Shear modulus, mean nearest-neighbour distance, transverse speed of sound and Poisson's ratio for a set of crystals of four elements

The following table summarises the shear modulus, mean nearest-neighbour distance, transverse speed of sound and Poisson's ratio obtained so far for 10 crystals of four elements. Every value comes from a calculation with PET-OMat-S, run in UPET. These results leave open whether every one of the crystals can be produced, since some of them exist only as calculated structures.

```
crystal             shear modulus (GPa)  mean nearest-neighbour distance (Å)  transverse speed of sound (km/s)  Poisson's ratio
GaIn4SbAs4 (Imm2)                 25.82                               2.6254                             2.204             0.27
AlGa2Sb2As (Imm2)                 31.35                               2.5630                             2.547             0.24
Al4SbAs2P (Amm2)                  35.38                               2.4639                             3.186             0.26
Au3Pd2Pt2Rh (P2/m)                44.55                               2.7908                             1.634             0.38
Ba2TaRuO6 (Fm-3m)                 79.43                               2.1964                             3.165             0.29
AlB3As2P2 (Fmm2)                  87.97                               2.0763                             4.839             0.20
K2ZrMoO6 (P4/mmm)                 92.40                               2.1496                             4.580             0.23
MnFe2Ni5Ir4 (Pmmm)               109.12                               2.5645                             2.823             0.25
Sc4GaInN6 (Pmmn)                 114.96                               2.2107                             4.623             0.24
Nb3WMo2C3 (P3m1)                 115.54                               2.1556                             3.487             0.29
```

The largest mean nearest-neighbour distance in the table belongs to Au3Pd2Pt2Rh (2.7908 Å), and the smallest to AlB3As2P2 (2.0763 Å). The table suggests that a larger mean nearest-neighbour distance goes, more often than not, with a lower transverse speed of sound. This tendency does not hold everywhere. Sc4GaInN6 has a larger mean nearest-neighbour distance than Nb3WMo2C3 (2.2107 Å against 2.1556 Å), yet its transverse speed of sound of 4.623 km/s is higher than the 3.487 km/s of Nb3WMo2C3. The transverse speed of sound of Ba2TaRuO6 and of Sc4GaInN6 differs clearly (3.165 km/s and 4.623 km/s) even though their mean nearest-neighbour distance is nearly identical (2.1964 Å and 2.2107 Å).